### Crystals that contain cobalt, calculated net spin moment per atom and Fermi velocity

VASP calculations with LDA gave the net spin moment per atom and Fermi velocity of the 17 crystals that contain cobalt tabulated below.

| crystal | structure | net moment per atom (μB) | mean Fermi velocity (×10⁵ m/s) |
|---|---|---|---|
| Mn2FeCo | Pmmm | 1.46 | 2.184 |
| FeCo2Pt | C2/m | 1.46 | 2.616 |
| Fe2CoPt | Pmmm | 1.29 | 2.122 |
| Co2Ni | CdI2 type | 1.24 | 3.216 |
| Co2NiPt | Pmmm | 1.07 | 2.785 |
| CrCo2Ge | Heusler | 1.00 | 1.648 |
| MnCoNiPt | Pmmm | 0.98 | 2.731 |
| CoAg | NiAs type | 0.81 | 2.745 |
| CoCuAg | I4mm | 0.50 | 2.837 |
| CoW3 | Fm-3m | 0.27 | 2.454 |
| TaCoAgRu | Pmmm | 0.16 | 2.635 |
| In2CoNi | P4/mmm | 0.10 | 4.117 |
| CoSi | CsCl type | 0.10 | 2.724 |
| CoW | CsCl type | 0.00 | 3.505 |
| CoW | R-3m | 0.00 | 4.161 |
| Al2CoRh | P4/mmm | 0.00 | 3.332 |
| CoIr | R-3m | 0.00 | 4.208 |

Fermi velocity and net spin moment per atom tend to run opposite ways: a higher Fermi velocity mostly means a smaller net spin moment per atom. The tendency fails for Co2Ni compared with CoW3: Fermi velocity 3.216 ×10⁵ m/s against 2.454 ×10⁵ m/s, yet net spin moment per atom 1.24 μB against 0.27 μB, so its net spin moment per atom is larger despite its higher Fermi velocity. Likewise, the Fermi velocity of FeCo2Pt is higher than that of CrCo2Ge (2.616 ×10⁵ m/s against 1.648 ×10⁵ m/s), while its net spin moment per atom is larger (1.46 μB against 1.00 μB).